The table holds calculated band gap, mean nearest-neighbour distance and density for 13 crystals of space group C2. The method was PBE, and the program was Quantum ESPRESSO 7.5.

| crystal | band gap (eV) | mean nearest-neighbour distance (Å) | density (g/cm³) |
|---|---|---|---|
| ScTaGe2Pb2 | 0.0 | 2.86 | 10.267 |
| In3Au7 | 0.0 | 2.90 | 14.803 |
| Li4IrRuO6 | 0.0 | 2.05 | 6.263 |
| Ti2Si3Ge | 0.0 | 2.57 | 4.770 |
| Li4VAsO6 | 0.9 | 1.99 | 3.778 |
| Y2Sc2AlInN6 | 1.1 | 2.19 | 5.477 |
| Ge2Se3S | 1.7 | 2.33 | 4.011 |
| Sc3GaIn2N6 | 1.8 | 2.22 | 6.094 |
| Si4GeSnO12 | 3.7 | 1.66 | 3.221 |
| HfTi2O6 | 3.7 | 1.83 | 3.171 |
| NaLiTaNbO6 | 3.9 | 2.00 | 4.963 |
| Hf2GeO6 | 4.3 | 1.84 | 4.494 |
| YAlSi2O7 | 4.8 | 1.71 | 3.812 |

- There is a trend. A larger mean nearest-neighbour distance tends to go with a smaller band gap.
- The trend has exceptions. One is Ge2Se3S. Its mean nearest-neighbour distance is 2.33 Å, above the 2.05 Å of Li4IrRuO6. But its band gap, 1.7 eV, is larger than the 0.0 eV of Li4IrRuO6.
- Take the 7 crystals that contain oxygen. Their band gap is 3.0 eV on average. The remaining crystals average 0.8 eV.
- The mean nearest-neighbour distance of Li4VAsO6 is 1.99 Å, close to the 2.00 Å of NaLiTaNbO6. The band gap, however, is 0.9 eV for Li4VAsO6 and 3.9 eV for NaLiTaNbO6.